# Table: effective electron mass and minimum direct gap of crystals that contain sulfur

I've put the effective electron mass and minimum direct gap of 14 crystals that contain sulfur into the table below. The figures come from PBE+D3 calculations run in CP2K. The crystal structures themselves come from an earlier relaxation with PBE+D3(BJ). The mean atomic mass isn't a calculated result, of course: it follows directly from the formula.

| crystal | mean atomic mass (u) | electron mass (mₑ) | minimum direct gap (eV) |
|---|---|---|---|
| In2SeS (R3m) | 85 | 0.095 | 0.46 |
| Bi2Sb2Te2Se3S (Pm) | 119 | 0.153 | 0.53 |
| Sn4Se7S (Pm) | 88 | 0.277 | 0.55 |
| Sb4Te3S3 (Cm) | 97 | 0.227 | 0.59 |
| Ga8Te3Se3S2 (Cm) | 78 | 0.128 | 0.59 |
| GaInSeS (R3m) | 74 | 0.120 | 0.76 |
| Sn3Se5S (P3m1) | 87 | 0.272 | 0.81 |
| Au2SO4 (Fddd) | 70 | 0.790 | 1.21 |
| Ag2SO4 (Fddd) | 45 | 0.463 | 1.44 |
| Sb4S4I3Br (Pm) | 90 | 0.344 | 1.46 |
| SnS2 (CdI2 type) | 61 | 0.381 | 1.63 |
| SbSBr (Pnma) | 78 | 0.364 | 1.76 |
| SiS2 (P2_1/c) | 31 | 0.554 | 3.13 |
| Na2SO4 (Fddd) | 20 | 0.527 | 5.21 |

Broadly, the larger the effective electron mass, the larger the minimum direct gap, though the rule is not strict. Au2SO4 has a larger effective electron mass than SbSBr (0.790 mₑ against 0.364 mₑ), but its minimum direct gap, 1.21 eV, is smaller than that of SbSBr, 1.76 eV.

Sn4Se7S is another exception: its effective electron mass is larger than that of GaInSeS (0.277 mₑ against 0.120 mₑ), yet its minimum direct gap is smaller (0.55 eV against 0.76 eV). The minimum direct gap is largest for Na2SO4, at 5.21 eV, and smallest for In2SeS, at 0.46 eV. The mean minimum direct gap is 2.62 eV for the 3 crystals that contain oxygen and 1.12 eV for all the others.